## Effective hole mass and volume per atom for a set of crystals that contain oxygen

The table lists the effective hole mass and volume per atom of 16 crystals that contain oxygen, calculated with PBEsol in CP2K 2026.2.

```
crystal,hole mass (mₑ),volume per atom (Å³)
Hf2GeSnO8 (P2),2.00,11.34
SnPbSb2Cl2O4 (Amm2),1.14,18.93
KNO3 (R3m),3.30,15.46
HfGeO4 (P2_1/m),1.93,11.04
SrYGaO4 (I4mm),1.60,12.60
HfO2 (rutile),1.78,12.18
TeSeO6 (R-3),2.54,11.04
Lu4HfSe4O4 (C2/m),0.41,18.32
MgZnAl4O8 (F-43m),1.04,9.66
ScInCu2O4 (P-31m),2.94,13.34
CdGeO3 (R-3c),2.01,10.69
LuNbO4 (P-4m2),1.43,11.08
Ba4SiGe3O12 (P1),3.25,17.09
YTaO4 (Cmc2_1),2.03,12.89
NbInO4 (Cmmm),1.91,12.53
ZrTiPb2O6 (Amm2),0.51,13.65
```

The volume per atom and the effective hole mass show no systematic relation here. The largest volume per atom in the table is found for SnPbSb2Cl2O4, with 18.93 Å³. The smallest volume per atom is that of MgZnAl4O8, with 9.66 Å³.

These results do not show that every listed crystal can be prepared. Some of the structures are hypothetical.